## Maximum zone-centre phonon frequency without LO shift and bulk modulus computed for a set of crystals of four elements

The table lists maximum zone-centre phonon frequency without LO shift and bulk modulus for 18 crystals of four elements, calculated with PBEsol in the unnamed plane-wave code. The mean atomic mass in the table comes from the formula of each crystal rather than from the calculations.

```
crystal       structure  max. phonon at Γ, no LO shift (cm⁻¹)  mean atomic mass (u)  bulk modulus (GPa)
Mg2SiSnN4           I-4                                   768                  31.4                 151
MgZn4CdO6            Cm                                   569                  41.2                 132
AlGaInN3           P3m1                                   755                  42.3                 169
Zr2TiNbN4         P-6m2                                   668                  47.4                 285
Cd2GeSnO6            R3                                   704                  51.2                 169
TiTaVC3            Imm2                                   700                  52.6                 308
MgZnHgO3           P3m1                                   575                  56.4                 114
Ga8As4P3N           R3m                                   428                  60.3                  80
Cu2GeSe2S          Imm2                                   295                  65.0                  75
WMoSi2Ge2        P4/mmm                                   421                  80.2                 205
Ti2TaWN2           P4mm                                   581                  81.4                 239
Zn4CdTeSe4          R3m                                   229                  81.7                  57
HfTaMoC3           Imm2                                   666                  81.9                 315
TaWMoN3            P3m1                                   533                  83.8                 377
Al2In2BiAs3          Pm                                   348                  89.7                  55
Sc2Ge2Te4Se          Cm                                   229                  91.6                  44
Hf2TaC2N           P3m1                                   635                  96.0                 283
Cd4Hg2Te3Se3       P3m1                                   188                 122.5                  45
```

In most pairs of crystals, the one with the higher mean atomic mass has the lower maximum zone-centre phonon frequency without LO shift. A departure from this pattern is seen for Hf2TaC2N and Cu2GeSe2S. Their mean atomic masses are 96.0 u and 65.0 u, so Hf2TaC2N has the higher mean atomic mass, but the maximum zone-centre phonon frequencies without LO shift are 635 cm⁻¹ and 295 cm⁻¹, so the maximum zone-centre phonon frequency without LO shift of Hf2TaC2N is higher. The comparison of HfTaMoC3 with Ga8As4P3N also runs against the tendency. The mean atomic mass of HfTaMoC3 is higher (81.9 u versus 60.3 u), but its maximum zone-centre phonon frequency without LO shift is higher (666 cm⁻¹ versus 428 cm⁻¹). Whether every crystal considered here can be made is not something these calculations can establish, and some exist only on paper.